Calculations with PET-OMAD-S in UPET 0.3.1 gave the Debye temperature, bulk modulus and Poisson's ratio of the 8 crystals that contain scandium shown below.

| crystal | elastic Debye temperature (K) | bulk modulus (GPa) | Poisson's ratio |
|---|---|---|---|
| ScBe5 (P6/mmm) | 950 | 101.65 | 0.14 |
| Sc6AlN7 (R-3m) | 888 | 198.73 | 0.19 |
| Sc3InN4 (Cmmm) | 701 | 197.16 | 0.23 |
| ScAlInN3 (C2/c) | 679 | 194.81 | 0.24 |
| ScAlInN3 (C2/m) | 676 | 197.38 | 0.25 |
| Sc7Ti (P-6m2) | 357 | 52.35 | 0.25 |
| Sc4Cu3Ru (Im-3m) | 360 | 105.48 | 0.31 |
| ScAl2In3N6 (P3m1) | 464 | 150.96 | 0.33 |

No crystal in the table exceeds the Poisson's ratio of ScAl2In3N6, which is 0.33. None falls below that of ScBe5, which is 0.14. Where the Poisson's ratio is higher, the Debye temperature is mostly lower. An exception is ScAl2In3N6. With a higher Poisson's ratio than Sc7Ti (0.33 and 0.25), it has the higher Debye temperature (464 K and 357 K).